Using VASP and the BLYP method, we computed the densities of states near the Fermi level for 9 crystals of three elements, and the table gathers them in one place. The atomic positions and cell shapes come from an earlier relaxation with r2SCAN, a different method from the one used for the values themselves. The mean atomic mass was not computed in the calculations but derived from the formula.

```
crystal   structure  DOS within 0.2 eV of the Fermi level (states/eV per atom)  mean atomic mass (u)
Y4ScAs5        I4/m                                                       0.11                  77.5
NiPdGe2      P2_1/m                                                       0.34                  77.6
Na6HgSn2       C2/m                                                       0.13                  64.0
Si2GeSn2       Imm2                                                       0.06                  73.2
Co2NiSi6      P-3m1                                                       0.23                  38.3
TiVGe         P-62m                                                       0.85                  57.1
SrAuSi3        I4mm                                                       0.24                  73.8
Ta3NbRu4       Pmmm                                                       0.90                 130.0
MgSc2N     P6_3/mmc                                                       1.04                  32.1
```

No crystal here exceeds MgSc2N in density of states near the Fermi level, which reaches 1.04 states/eV per atom, and none falls below Si2GeSn2, at 0.06 states/eV per atom. The mean atomic mass does not appear to follow the density of states near the Fermi level in any clear way for this set of crystals.